Table of density and mean nearest-neighbour distance for crystals that contain titanium

We calculate the density and mean nearest-neighbour distance of 7 crystals that contain titanium with PBE in VASP, and the table below gives the results. The mean atomic mass does not come from the calculations: it follows from the formula.

| crystal | structure | density (g/cm³) | mean nearest-neighbour distance (Å) | mean atomic mass (u) |
|---|---|---|---|---|
| HfTiTe4 | P-4m2 | 7.055 | 2.8616 | 122.8 |
| TiCoAs | half-Heusler | 6.850 | 2.4276 | 60.6 |
| TiNbC2 | P4/nmm | 6.353 | 2.1577 | 41.2 |
| Ba3TiNb2O9 | P-3m1 | 6.345 | 2.2120 | 52.6 |
| TiO | P-62m | 5.061 | 2.0214 | 31.9 |
| ZrTi3Si4 | Cc | 4.596 | 2.5013 | 43.4 |
| ZrTiS4 | Cmmm | 3.418 | 2.4580 | 44.6 |

We see mean atomic mass and mean nearest-neighbour distance move together in most rows: a crystal with a higher mean atomic mass usually has a larger mean nearest-neighbour distance. The tendency does not hold for TiCoAs and ZrTi3Si4. Although TiCoAs has the higher mean atomic mass of the two, 60.6 u against 43.4 u, its mean nearest-neighbour distance of 2.4276 Å is smaller than the 2.5013 Å of ZrTi3Si4. Of all entries, HfTiTe4 shows the largest mean nearest-neighbour distance (2.8616 Å) and TiO the smallest mean nearest-neighbour distance (2.0214 Å).